## Results for crystals of four elements: density and mean nearest-neighbour distance

The following table gives the density and mean nearest-neighbour distance of 6 crystals of four elements, as calculated in MACE 0.3.16 with MACE-MPA-0.

```
crystal,structure,density (g/cm³),mean nearest-neighbour distance (Å)
Ti2Pt2SnPb,P-4m2,10.9,2.7095
In3SbAsN,Cm,5.9,2.3945
ScInCdC2,P-4m2,5.6,2.4199
CaCdAsH,P4/mmm,4.7,2.4867
ScGaBN3,P3m1,4.4,1.7881
MnFeS2O8,C2/m,3.3,1.5894
```

The mean nearest-neighbour distance ranges from 1.5894 Å for MnFeS2O8 to 2.7095 Å for Ti2Pt2SnPb. The mean nearest-neighbour distance and the density mostly move in the same direction. A crystal with a larger mean nearest-neighbour distance usually also has a higher density. Comparing CaCdAsH with In3SbAsN shows an exception. The mean nearest-neighbour distance of CaCdAsH is larger (2.4867 Å against 2.3945 Å), while its density is lower (4.7 g/cm³ against 5.9 g/cm³).